**Defect formation energy and density of states near the Fermi level of nitrogen vacancies**

Each of the 13 nitrogen vacancies in this table has its defect formation energy and density of states near the Fermi level from a PBEsol calculation run in Quantum ESPRESSO.

```json
[
  {"crystal": "TaNbN", "crystal structure": "P3m1", "defect": "N vacancy, cell of 26 atoms", "defect formation energy (eV)": 3.1, "DOS within 0.4 eV of the Fermi level (states/eV per atom)": 0.5},
  {"crystal": "Ti2NbN3", "crystal structure": "I4/mmm", "defect": "N vacancy (next to 4 Nb and 2 Ti), cell of 29 atoms", "defect formation energy (eV)": 2.1, "DOS within 0.4 eV of the Fermi level (states/eV per atom)": 0.4},
  {"crystal": "WN", "crystal structure": "NiAs type", "defect": "N vacancy, cell of 35 atoms", "defect formation energy (eV)": 0.7, "DOS within 0.4 eV of the Fermi level (states/eV per atom)": 0.4},
  {"crystal": "HfTi3N4", "crystal structure": "R-3m", "defect": "N vacancy (next to 6 Ti), cell of 31 atoms", "defect formation energy (eV)": 2.9, "DOS within 0.4 eV of the Fermi level (states/eV per atom)": 0.4},
  {"crystal": "Ti4CN3", "crystal structure": "R-3m", "defect": "N vacancy (site 1 of 2), cell of 31 atoms", "defect formation energy (eV)": 2.9, "DOS within 0.4 eV of the Fermi level (states/eV per atom)": 0.4},
  {"crystal": "HfTiN2", "crystal structure": "P-6m2", "defect": "N vacancy, cell of 35 atoms", "defect formation energy (eV)": 3.3, "DOS within 0.4 eV of the Fermi level (states/eV per atom)": 0.3},
  {"crystal": "Zr6CN5", "crystal structure": "P2/m", "defect": "N vacancy (site 3 of 3), cell of 23 atoms", "defect formation energy (eV)": 3.5, "DOS within 0.4 eV of the Fermi level (states/eV per atom)": 0.3},
  {"crystal": "Hf2Ti2CN3", "crystal structure": "R-3m", "defect": "N vacancy (next to 3 Hf and 3 Ti), cell of 31 atoms", "defect formation energy (eV)": 3.1, "DOS within 0.4 eV of the Fermi level (states/eV per atom)": 0.3},
  {"crystal": "TiMoN2", "crystal structure": "Pmm2", "defect": "N vacancy (next to 4 Mo and 2 Ti), cell of 31 atoms", "defect formation energy (eV)": 4.1, "DOS within 0.4 eV of the Fermi level (states/eV per atom)": 0.3},
  {"crystal": "Zr2Hf2CN3", "crystal structure": "Imm2", "defect": "N vacancy (site 1 of 3), cell of 31 atoms", "defect formation energy (eV)": 3.9, "DOS within 0.4 eV of the Fermi level (states/eV per atom)": 0.3},
  {"crystal": "Hf4CN3", "crystal structure": "R-3m", "defect": "N vacancy (site 1 of 2), cell of 31 atoms", "defect formation energy (eV)": 3.5, "DOS within 0.4 eV of the Fermi level (states/eV per atom)": 0.3},
  {"crystal": "Ga6AsN5", "crystal structure": "P3m1", "defect": "N vacancy (site 2 of 5), cell of 35 atoms", "defect formation energy (eV)": 1.5, "DOS within 0.4 eV of the Fermi level (states/eV per atom)": 0.2},
  {"crystal": "ScN", "crystal structure": "rock salt", "defect": "N vacancy, cell of 53 atoms", "defect formation energy (eV)": -0.8, "DOS within 0.4 eV of the Fermi level (states/eV per atom)": 0.1}
]
```

The N vacancy in ScN has the lowest defect formation energy in the set, -0.8 eV, while that of the N vacancy in TiMoN2 is the highest, at 4.1 eV. In this table, defect formation energy and density of states near the Fermi level show no clear relation. Among the 5 crystals that contain carbon, the mean defect formation energy is 3.4 eV, compared with 2.1 eV among the others. Each defect is neutral, and any atom added or removed is taken from or given to the pure element.